Calculated minimum optical phonon frequency, maximum zone-centre phonon frequency without LO shift, formation energy and minimum direct gap of crystals that contain zirconium

This table covers 9 crystals that contain zirconium. For each, it gives the minimum optical phonon frequency, maximum zone-centre phonon frequency without LO shift, formation energy and minimum direct gap, calculated with PBE+D3(BJ) in the unnamed code.

| crystal | min. optical phonon at Γ (cm⁻¹) | max. phonon at Γ, no LO shift (cm⁻¹) | formation energy (eV/atom) | minimum direct gap (eV) |
|---|---|---|---|---|
| ZrPbN2 (P3m1) | 57 | 698.43 | -0.558 | 0.992 |
| ZrHfI8 (P2) | 26 | 218.80 | -1.249 | 1.871 |
| Zr2Se3S (P3m1) | 30 | 310.84 | -1.428 | 0.886 |
| ZrHfBr8 (P2) | 30 | 277.47 | -1.635 | 2.815 |
| ZrS2 (CdI2 type) | 158 | 323.52 | -1.678 | 1.410 |
| ZrHfS4 (P2/m) | 64 | 326.59 | -1.685 | 0.899 |
| ZrCl4 (C2/c) | 51 | 389.78 | -1.935 | 3.500 |
| ZrHfCl8 (P2) | 40 | 391.40 | -1.943 | 3.623 |
| ZrHfF8 (P2) | 101 | 543.88 | -3.655 | 5.788 |

ZrHfF8 has the largest minimum direct gap, 5.788 eV. Zr2Se3S has the smallest minimum direct gap, 0.886 eV. Crystals with a higher formation energy tend to have a smaller minimum direct gap. Compare ZrHfI8 with ZrHfS4. The formation energy of ZrHfI8 is higher, at -1.249 eV/atom against -1.685 eV/atom. But its minimum direct gap is larger, at 1.871 eV against 0.899 eV. For the 3 crystals that contain sulfur, the minimum direct gap averages 1.065 eV. The remaining crystals average 3.098 eV.